**Results for crystals of space group P3m1 that contain nitrogen: formation energy, elastic constant C44 and elastic constant C13**

This table gives the formation energy, elastic constant C44 and elastic constant C13 of 16 crystals of space group P3m1 that contain nitrogen. The values are results of calculations with PET-OMat-S in UPET.

| crystal | formation energy (eV/atom) | C44 (GPa) | C13 (GPa) |
|---|---|---|---|
| CdSnPN | 0.3177 | 20.8 | 56.1 |
| Co2NCl | −0.0154 | 31.5 | 49.6 |
| CrMoCN | −0.2427 | 239.7 | 226.5 |
| NbMoCN | −0.3984 | 189.7 | 209.0 |
| TaCr2CN2 | −0.4962 | 175.7 | 155.2 |
| EuSiN2 | −0.6709 | 71.9 | 75.6 |
| TaVCN | −0.7262 | 144.1 | 150.1 |
| Ti2Mo2CN3 | −0.7950 | 162.5 | 176.7 |
| TaNbN | −0.8212 | 72.9 | 183.0 |
| Al3B3PN5 | −0.8623 | 78.4 | 85.8 |
| TaVN | −0.8730 | 71.4 | 163.7 |
| TiCrN | −0.8733 | 46.8 | 107.2 |
| TiNb2MoN4 | −1.0158 | 202.0 | 168.7 |
| Sc3Al2GaN6 | −1.3489 | 63.4 | 114.1 |
| ZrVN2 | −1.3572 | 153.3 | 173.8 |
| HfTi2CN2 | −1.4995 | 171.8 | 150.6 |

At the top of the range lies CdSnPN, with a formation energy of 0.3177 eV/atom. At the bottom lies HfTi2CN2, with −1.4995 eV/atom. Here the formation energy does not follow the elastic constant C13 in any clear way. Take TaVCN, with an elastic constant C13 of 150.1 GPa, and HfTi2CN2, with 150.6 GPa. The two are close. The formation energy, at −0.7262 eV/atom and −1.4995 eV/atom, is not.